**Density and lattice parameter a of crystals of the WC type**

For 19 crystals of the WC type, the density and lattice parameter a were calculated with LDA. The calculations were run in CP2K, and the results are collected in the table below.

| crystal | density (g/cm³) | a (Å) |
|---|---|---|
| TiCu | 6.93 | 2.62 |
| VAl | 4.74 | 2.70 |
| BP | 3.46 | 2.97 |
| MoN | 9.31 | 2.84 |
| SiC | 3.82 | 2.82 |
| GaP | 4.98 | 3.53 |
| VN | 6.59 | 2.69 |
| MnFe | 9.38 | 2.42 |
| TiP | 4.38 | 3.29 |
| AlAg | 7.08 | 2.91 |
| NiCu | 9.65 | 2.44 |
| PbSb | 9.94 | 3.31 |
| MoC | 8.92 | 2.88 |
| InAg | 9.54 | 3.16 |
| MnCo | 9.67 | 2.42 |
| InP | 5.85 | 3.75 |
| GaN | 7.08 | 2.93 |
| InN | 8.31 | 3.20 |
| BN | 3.61 | 2.44 |

In this table, the density and the lattice parameter a show no clear relation. A mean density of 4.67 g/cm³ is found for the 4 crystals that contain phosphorus. The rest of the table gives a mean of 7.64 g/cm³.